The table lists the mean nearest-neighbour distance and energy above the bulk of 11 single layers that contain bromine, calculated with PET-OMat-S+D3(BJ) in UPET.

```
crystal    mean nearest-neighbour distance (Å)  energy above the bulk (J/m²)
SbBr3                                     2.83                         0.171
InBr3                                     2.71                         0.180
CaCdBr4                                   2.83                         0.188
Cd3Br4Cl2                                 2.73                         0.188
In2PBr                                    2.68                         0.214
InBrO                                     2.34                         0.214
GaSBr                                     2.47                         0.249
NiBr2                                     2.53                         0.275
Zn2PBr                                    2.37                         0.290
NbSe2Br2                                  2.55                         0.297
ZrBrN                                     2.39                         0.310
```

The energy above the bulk was highest for ZrBrN, with 0.310 J/m², and lowest for SbBr3, with 0.171 J/m². Where the energy above the bulk was higher, the mean nearest-neighbour distance was usually smaller. Against this, NbSe2Br2 had a higher energy above the bulk than InBrO (0.297 J/m² and 0.214 J/m²), while its mean nearest-neighbour distance was larger (2.55 Å and 2.34 Å).